For 8 sheets that contain sulfur we have calculated the electron affinity and minimum direct gap with r2SCAN, and the runs were done in VASP. The results are tabulated below. These runs used structures relaxed previously with rev-vdW-DF2.

```
crystal           form  electron affinity (eV)  minimum direct gap (eV)
Sc2Ge2S5      2 layers                   4.973                    1.153
WS2           3 layers                   4.036                    1.955
GeSnS3    single layer                   3.698                    2.146
Pb3SO6    single layer                   3.075                    3.254
MoS2          3 layers                   4.334                    1.813
GeS           2 layers                   3.418                    1.732
CdSnP2S6      3 layers                   3.894                    1.924
ZrSeS         4 layers                   5.299                    1.526
```

For electron affinity, the extremes are ZrSeS at 5.299 eV and Pb3SO6 at 3.075 eV, the former being the largest and the latter the smallest in the set. There is a general tendency in the table for a larger electron affinity to go with a smaller minimum direct gap, although it does not hold for every pair. WS2 goes against this: its electron affinity is larger than that of GeS (4.036 eV against 3.418 eV), yet its minimum direct gap is larger (1.955 eV against 1.732 eV).